# How crystals that contain nitrogen compare in band gaps

What follows are the calculated band gaps of 8 crystals that contain nitrogen. The method was LDA, and the program was GPAW. These calculations start from structures relaxed with r2SCAN. Unlike the other columns, the mean atomic mass is not a calculated value. It is read off the formula.

| crystal | band gap (eV) | mean atomic mass (u) |
|---|---|---|
| Zr3HfN4 (Pm-3m) | 0.00 | 64 |
| ZrTiNbN3 (Imm2) | 0.00 | 46 |
| Ti4AlCoN2 (P-6m2) | 0.00 | 38 |
| Ga3In2SbAs3N3 (P31m) | 0.00 | 69 |
| InAlN2 (Pmn2_1) | 1.09 | 42 |
| SrCa2N2 (P-3m1) | 1.55 | 39 |
| Al2Ga3InN6 (Cm) | 1.73 | 38 |
| ScAl5N6 (P-4m2) | 2.53 | 22 |

In most cases, the crystals with the higher mean atomic mass show the smaller band gap. The tendency does not hold for InAlN2 and Ti4AlCoN2. Of the two, InAlN2 has the higher mean atomic mass, at 42 u compared with 38 u. But its band gap of 1.09 eV is larger than the 0.00 eV of Ti4AlCoN2. Among the crystals, 4 contain aluminium. Their mean band gap is 1.34 eV, compared with 0.39 eV for the others. Measured band gaps are usually larger than those that LDA predicts.